# Maximum atomic spin moment and maximum gap near the Fermi level across a set of point defects in crystals that contain cadmium

Below, maximum atomic spin moment and maximum gap near the Fermi level for 14 point defects in crystals that contain cadmium. All of it was calculated in VASP at the r2SCAN level. The atoms sit where a prior PBE relaxation put them.

| crystal | crystal structure | defect | max. spin moment of an atom (μB) | max. gap near the Fermi level (eV) |
|---|---|---|---|---|
| MgCdSn2O6 | R3 | Sn vacancy (site 1 of 2), cell of 39 atoms | 0.57 | 1.136 |
| In2CdO4 | spinel | Cd vacancy, cell of 27 atoms | 0.43 | 0.824 |
| Cd2SeSO8 | Pm | Cd vacancy (site 2 of 2), cell of 23 atoms | 0.42 | 2.744 |
| Zn4CdO5 | R3m | Zn vacancy (site 3 of 4), cell of 29 atoms | 0.38 | 0.485 |
| CdMoSnO6 | P312 | H interstitial, cell of 28 atoms | 0.37 | 2.049 |
| Cd5HgTe4Se2 | P3m1 | Bi-doped, cell of 36 atoms | 0.34 | 0.234 |
| LiCdPO4 | C2 | Tl-doped, +1.6% biaxial strain in the (110) plane, cell of 35 atoms | 0.31 | 2.105 |
| Mg3Zn4CdO8 | Pm | Mg vacancy (site 2 of 3), cell of 31 atoms | 0.30 | 1.819 |
| MgCdS2 | R3m | Bi-doped, cell of 28 atoms | 0.29 | 1.119 |
| Cd4SeS3 | P-43m | Sb-doped, cell of 32 atoms | 0.23 | 0.605 |
| Ga2CdTe4 | I-4 | Te-on-Ga antisite (site 2 of 2), cell of 35 atoms | 0.22 | 0.416 |
| CdPtF6 | R-3 | In-doped, cell of 32 atoms | 0.17 | 2.373 |
| MgCdPCl | I2_12_12_1 | Cl interstitial, cell of 33 atoms | 0.17 | 1.378 |
| Sc2CdS4 | I-4 | Zn-doped, cell of 35 atoms | 0.10 | 2.649 |

There is no clear pattern between maximum atomic spin moment and maximum gap near the Fermi level across these crystals. The largest maximum gap near the Fermi level belongs to the Cd vacancy in Cd2SeSO8, at 2.744 eV, and the smallest maximum gap near the Fermi level to Bi-doped Cd5HgTe4Se2, at 0.234 eV.